## Worked example with crystals of space group I-4m2 and their elastic constant C12, c-axis lattice thermal conductivity at 300 K, elastic constant C13 and elastic constant C33

For this exercise we took 10 crystals of space group I-4m2 and calculated their elastic constant C12, c-axis lattice thermal conductivity at 300 K, elastic constant C13 and elastic constant C33 with PET-OMAD-S, using UPET. The results are in the table.

\begin{tabular}{lrrrr}
\hline
crystal & C12 (GPa) & c-axis lattice thermal conductivity at 300 K (W/(m K)) & C13 (GPa) & C33 (GPa) \\
\hline
AlGa2N3 & 59.57 & 80.63 & 144 & 266 \\
AlB2AsP2 & 44.49 & 65.66 & 82 & 231 \\
AlGa2P3 & 31.74 & 36.31 & 60 & 120 \\
Al3As2P & 31.03 & 33.48 & 55 & 105 \\
AlGa2Sb3 & 18.59 & 24.13 & 36 & 73 \\
AlGa2As3 & 24.39 & 22.51 & 48 & 97 \\
Al2GaAs2P & 29.33 & 19.16 & 54 & 103 \\
Al2InSbAs2 & 23.19 & 13.67 & 44 & 82 \\
Al2InAs3 & 28.18 & 11.95 & 49 & 88 \\
Mg2Zn2CdSe5 & 29.36 & 3.80 & 46 & 70 \\
\hline
\end{tabular}

The c-axis lattice thermal conductivity at 300 K was highest for AlGa2N3 at 80.63 W/(m K) and lowest for Mg2Zn2CdSe5 at 3.80 W/(m K). The elastic constant C33 and the c-axis lattice thermal conductivity at 300 K tended to move together. Crystals whose elastic constant C33 was higher mostly had a c-axis lattice thermal conductivity at 300 K that was higher. The trend breaks for Al2GaAs2P and AlGa2Sb3. Although the elastic constant C33 of Al2GaAs2P is higher (103 GPa, compared with 73 GPa for AlGa2Sb3), the c-axis lattice thermal conductivity at 300 K of Al2GaAs2P is lower (19.16 W/(m K), compared with 24.13 W/(m K)).